For 6 crystals of two elements, the Poisson's ratio and elastic constant C44 were calculated with rVV10 in the unnamed code and are given in the table.

```
crystal	structure	Poisson's ratio	C44 (GPa)
Te2C	Pa-3	0.3575	3.7
InSe	P6_3mc	0.2953	8.5
AlSe	P6_3mc	0.2682	7.8
GaSe	P6_3mc	0.2648	8.6
ZrS2	CdI2 type	0.2412	9.8
SiS2	CdI2 type	0.2343	9.6
```

An elastic constant C44 of 9.8 GPa is calculated for ZrS2, the highest value in the table. The lowest, 3.7 GPa, belongs to Te2C. A tendency is seen for the elastic constant C44 to be lower in crystals whose Poisson's ratio is higher. An exception is InSe: its Poisson's ratio is higher than that of AlSe (0.2953 against 0.2682), yet its elastic constant C44 is higher (8.5 GPa against 7.8 GPa).